Oxygen-doped crystals that contain nitrogen: change in volume per atom, distance to the site's neighbours and maximum gap near the Fermi level

Below are change in volume per atom, distance to the site's neighbours and maximum gap near the Fermi level for 8 oxygen-doped crystals that contain nitrogen. All values come from r2SCAN calculations run in VASP.

| crystal | crystal structure | defect | change in volume (%) | mean distance to neighbours (Å) | max. gap near the Fermi level (eV) |
|---|---|---|---|---|---|
| BN | wurtzite | O-doped, cell of 36 atoms | 0.642 | 1.671 | 5.6 |
| AlIn3N4 | Pm | O-doped, cell of 32 atoms | 0.623 | 2.139 | 0.6 |
| YSc3AlN5 | Cm | O-doped, cell of 30 atoms | -0.510 | 2.323 | 0.8 |
| GaN | zinc blende | O-doped, cell of 32 atoms | 1.315 | 2.031 | 1.9 |
| YSc4N5 | R-3m | O-doped, cell of 30 atoms | -0.407 | 2.361 | 0.5 |
| ScN | rock salt | O-doped, cell of 32 atoms | -0.382 | 2.289 | 0.4 |
| AlBN2 | Pm | O-doped, cell of 32 atoms | 1.956 | 1.676 | 2.1 |
| Sr6GaN5 | P6_3/mcm | O-doped, cell of 24 atoms | 0.020 | 1.945 | 0.7 |

The largest change in volume per atom belongs to O-doped AlBN2 with 1.956 %, the smallest change in volume per atom to O-doped YSc3AlN5 with -0.510 %. Change in volume per atom and distance to the site's neighbours mostly change in opposite directions, with larger changes in volume per atom going along with smaller distances to the site's neighbours.

Compare O-doped AlIn3N4 and O-doped Sr6GaN5. With 0.623 %, the change in volume per atom of O-doped AlIn3N4 is larger than the 0.020 % of O-doped Sr6GaN5, yet its distance to the site's neighbours, 2.139 Å, is larger than 1.945 Å. A mean change in volume per atom of -0.433 % holds for the 3 crystals that contain scandium. The rest average 0.911 %.